I ran r2SCAN+rVV10 calculations in the unnamed plane-wave code for 6 point defects in crystals that contain carbon and collected their maximum gap near the Fermi level and maximum shift of a host atom in the table below.

| crystal | crystal structure | defect | max. gap near the Fermi level (eV) | max. shift of a host atom (Å) |
|---|---|---|---|---|
| CaC2 | I4/mmm | Ca vacancy, cell of 47 atoms | 1.63 | 0.119 |
| K2PdC2 | P-3m1 | C interstitial, cell of 31 atoms | 0.67 | 1.574 |
| Na2PtC2 | P-3m1 | Na interstitial, cell of 31 atoms | 0.33 | 0.430 |
| SiC4 | R-3m | C-on-Si antisite, cell of 70 atoms | 1.48 | 0.193 |
| SnC | P6_3mc | Li interstitial, cell of 49 atoms | 1.02 | 0.087 |
| Y2CS | R-3m | Y vacancy, cell of 27 atoms | 0.53 | 0.224 |

The maximum shift of a host atom ranges from 0.087 Å for the Li interstitial in SnC to 1.574 Å for the C interstitial in K2PdC2. In general, a larger maximum gap near the Fermi level goes with a smaller maximum shift of a host atom in this set, with some exceptions. Not every crystal fits. Compared with the Li interstitial in SnC, the Ca vacancy in CaC2 has a larger maximum gap near the Fermi level (1.63 eV versus 1.02 eV) but a larger maximum shift of a host atom (0.119 Å versus 0.087 Å).